**Calculated formation energy and mean nearest-neighbour distance for crystals of space group P-62m**

Calculations with revPBE in SIESTA 5.4.2 were carried out for 6 crystals of space group P-62m, and the resulting formation energy and mean nearest-neighbour distance are tabulated below. The mean atomic mass column follows directly from the formula, not from the calculations.

```
crystal   formation energy (eV/atom)  mean nearest-neighbour distance (Å)  mean atomic mass (u)
Mg2Zn                        -0.0173                                 2.97                 38.00
Co9Rh2Ir                      0.0377                                 2.52                 77.37
Ta2NbN3                      -1.2347                                 2.11                 82.80
Co9RhIr2                      0.0398                                 2.53                 84.81
Ta2WN3                       -0.9051                                 2.07                 97.96
Ta9Co2S6                     -0.7291                                 2.47                114.05
```

A tendency is seen for the formation energy to be higher in crystals whose mean nearest-neighbour distance is larger. Mg2Zn does not follow this tendency. Compared with Co9Rh2Ir, it has the larger mean nearest-neighbour distance (2.97 Å against 2.52 Å), but the lower formation energy (-0.0173 eV/atom against 0.0377 eV/atom).

Co9RhIr2 has the highest formation energy of the table, 0.0398 eV/atom, and Ta2NbN3 the lowest, -1.2347 eV/atom. For the 3 crystals that contain tantalum, the formation energy averages -0.9563 eV/atom. The remaining crystals average 0.0201 eV/atom.